Crystals of space group P6_3/mmc that contain lanthanum: mean nearest-neighbour distances

Here we compare 13 crystals of space group P6_3/mmc that contain lanthanum. We calculate their mean nearest-neighbour distances with SevenNet-0, using SevenNet 0.13.0. The column of mean atomic mass needs no calculation. We read it off the formula.

\begin{tabular}{lrr}
\hline
crystal & mean nearest-neighbour distance (Å) & mean atomic mass (u) \\
\hline
LaAl3C3 & 2.13 & 37 \\
LaCrO3 & 2.09 & 48 \\
LaF3 & 2.42 & 49 \\
KLaO2 & 2.46 & 53 \\
LaCuO2 & 1.97 & 59 \\
LaAgO2 & 2.17 & 70 \\
LaN & 2.46 & 76 \\
LaCrGe3 & 2.64 & 82 \\
LaNbGe3 & 2.70 & 90 \\
LaAuO2 & 2.14 & 92 \\
LaAs & 3.02 & 107 \\
LaCuSn & 2.89 & 107 \\
La & 3.74 & 139 \\
\hline
\end{tabular}

- Of all entries, La shows the largest mean nearest-neighbour distance (3.74 Å), while LaCuO2 shows the smallest mean nearest-neighbour distance (1.97 Å).
- Where the mean atomic mass is higher, the mean nearest-neighbour distance tends to be larger too.
- Compare LaAuO2 and KLaO2. The mean atomic mass of LaAuO2 is higher, 92 u against 53 u, but its mean nearest-neighbour distance is smaller: 2.14 Å against 2.46 Å.